# Crystals of space group Pmc2_1: band gaps

Calculations with HSE06 in the unnamed code gave the band gaps listed here for 7 crystals of space group Pmc2_1. Before these calculations, all structures had been relaxed with r2SCAN. The mean atomic mass is not a calculated result but follows from the formula.

```
crystal	mean atomic mass (u)	band gap (eV)
CdPbTe2	143.70	1.4
HgCdTe2	142.05	0.7
ZnCdTe2	108.25	1.8
Al4FeOs	59.00	0.0
GaInN2	53.14	1.6
AlCdNO	42.35	1.9
MgZnO2	30.42	3.9
```

At 3.9 eV, the band gap of MgZnO2 is the largest in the table. The smallest is that of Al4FeOs, at 0.0 eV. Crystals with a higher mean atomic mass mostly have a smaller band gap. The tendency does not hold for CdPbTe2 and Al4FeOs. Although the mean atomic mass of CdPbTe2, 143.70 u, is higher than that of Al4FeOs, 59.00 u, its band gap of 1.4 eV is larger than the 0.0 eV of Al4FeOs.